## Crystals of space group R3m: formation energy, density of states near the Fermi level and Fermi velocity

The table below lists the formation energy, density of states near the Fermi level and Fermi velocity of 7 crystals of space group R3m, all calculated with WC in SIESTA.

| crystal | formation energy (eV/atom) | DOS within 0.2 eV of the Fermi level (states/eV per atom) | mean Fermi velocity (×10⁵ m/s) |
|---|---|---|---|
| GaCuSeO | -0.61 | 0.42 | 3.018 |
| GePb2C | 1.04 | 0.26 | 5.628 |
| GaCuO2 | -1.09 | 0.36 | 1.803 |
| ZrTiSiN | -1.30 | 0.54 | 4.680 |
| ZrVSiN | -1.03 | 0.66 | 3.215 |
| Si2GeC | 0.34 | 0.22 | 7.676 |
| AgInTe2 | -0.13 | 0.18 | 3.246 |

On the whole, the density of states near the Fermi level falls as the formation energy rises: where the formation energy is higher, the density of states near the Fermi level is usually lower. Not every pair follows the trend. Compare GePb2C and AgInTe2: the formation energy is 1.04 eV/atom for GePb2C and -0.13 eV/atom for AgInTe2, while the density of states near the Fermi level is 0.26 states/eV per atom and 0.18 states/eV per atom, so here the density of states near the Fermi level is higher for the crystal whose formation energy is higher. The formation energy ranges from -1.30 eV/atom for ZrTiSiN up to 1.04 eV/atom for GePb2C.